For 12 crystals of three elements I computed the minimum direct gaps with GLLB-SC. The calculations were carried out in GPAW, and the table summarizes the results. All calculations start from structures that I relaxed previously with rev-vdW-DF2. I obtained the mean atomic mass from the chemical formula alone, not from the calculations.

```
crystal,mean atomic mass (u),minimum direct gap (eV)
B2AsN (P-6m2),27.6,0.694
GeBi4Te7 (P-3m1),150.1,0.802
Mo4Te5Se3 (P3m1),104.9,0.828
Pb4Se3S (Pmm2),137.2,0.943
Y2Ge2Te5 (P-3m1),106.8,1.529
SnPb3O4 (I4mm),100.5,2.988
CdPbO2 (P4mm),87.9,3.610
SnPbO3 (P4mm),74.8,3.936
AlB2N3 (Amm2),15.1,5.297
AlB2N3 (Cm),15.1,5.795
MgSnF4 (Pmn2_1),36.5,5.829
LiHO (P4/nmm),8.0,8.175
```

The calculated minimum direct gap is smallest for B2AsN, with 0.694 eV, and largest for LiHO, with 8.175 eV. As a rule, though not without exception, a crystal with a larger minimum direct gap has a lower mean atomic mass here.

An exception is Y2Ge2Te5: its minimum direct gap of 1.529 eV is larger than that of B2AsN (0.694 eV), but its mean atomic mass is higher, 106.8 u compared with 27.6 u. A further exception is found for MgSnF4 and AlB2N3 (Amm2): MgSnF4 has the larger minimum direct gap (5.829 eV against 5.297 eV), yet its mean atomic mass of 36.5 u is higher than the 15.1 u of AlB2N3 (Amm2). Splitting the table, the 3 crystals that contain tellurium average 1.053 eV in minimum direct gap, while the others average 4.141 eV.